Listed here are 11 crystals of two elements together with their Young's modulus and transverse speed of sound, as calculated in UPET at the PET-MAD-S 1.6 level. The mean atomic mass is not a calculated result but follows directly from the formula.

| crystal | structure | Young's modulus (GPa) | mean atomic mass (u) | transverse speed of sound (km/s) |
|---|---|---|---|---|
| Si3N4 | P6_3/m | 313.79 | 20.04 | 6.2 |
| Ge3N4 | I-43d | 280.65 | 39.13 | 4.4 |
| NiSi2 | fluorite | 219.47 | 38.29 | 4.2 |
| AlRh7 | Fm-3m | 338.82 | 93.42 | 3.4 |
| W4Mo3 | Fmm2 | 289.23 | 146.17 | 2.7 |
| TaMo | CsCl type | 201.13 | 138.45 | 2.4 |
| Ti3W5 | Im-3m | 165.21 | 132.85 | 2.1 |
| AgPt3 | Cu3Au type | 128.90 | 173.28 | 1.6 |
| SnH2 | fluorite | 31.72 | 40.24 | 1.5 |
| TaNb | CsCl type | 73.00 | 136.93 | 1.4 |
| AgSn3 | Cu3Au type | 23.49 | 116.00 | 1.0 |

There is a broad tendency for the transverse speed of sound and the Young's modulus to rise together, with some exceptions. Ge3N4 and AlRh7 run against this trend. The transverse speed of sound of Ge3N4 is higher (4.4 km/s versus 3.4 km/s), while its Young's modulus is lower (280.65 GPa versus 338.82 GPa). Likewise, NiSi2 has a higher transverse speed of sound than W4Mo3 (4.2 km/s and 2.7 km/s respectively), although its Young's modulus, 219.47 GPa, is lower than the 289.23 GPa found for W4Mo3. The highest Young's modulus here belongs to AlRh7 (338.82 GPa), and the lowest to AgSn3 (23.49 GPa).